## Computed density and mean nearest-neighbour distance across crystals that contain germanium

Calculations with PBEsol in VASP give the density and mean nearest-neighbour distance of 11 crystals that contain germanium, collected in the table below. The mean atomic mass is not a result of the calculations. It follows directly from the chemical formula.

```
crystal	structure	density (g/cm³)	mean nearest-neighbour distance (Å)	mean atomic mass (u)
Si12GeSn	R3m	3.0	2.3676	37.74
Al3Ge2	P4/mbm	4.2	2.6902	45.24
ScGe2BiO6	Amm2	5.7	1.9864	49.52
ZrSi4Ge4SnC2	Pmm2	4.7	2.1865	53.07
Fe2GeP	P-6m2	7.3	2.2798	53.82
TaNi3Si3Ge	Pm	8.1	2.3547	64.24
CoNiGe4	P4/mmm	7.7	2.4251	68.02
W2Mo2Si5Ge3	Amm2	9.1	2.6081	76.49
LuNi2Ge2	I4/mmm	9.6	2.4640	87.52
Hf6Ta2Si2GeC	C2	13.0	2.6026	131.14
GeSn2Pb4C	Pm	9.1	2.6360	143.86
```

Where the mean atomic mass is higher, the density is mostly higher too. The tendency has exceptions, among them GeSn2Pb4C and LuNi2Ge2. Although the mean atomic mass of GeSn2Pb4C is higher, at 143.86 u against 87.52 u, its density is lower: 9.1 g/cm³ against 9.6 g/cm³. Although the atoms of GeSn2Pb4C are heavier, it is the less dense of the two, because they take up more room: 26.4 Å³ per atom against 15.2 Å³ for LuNi2Ge2.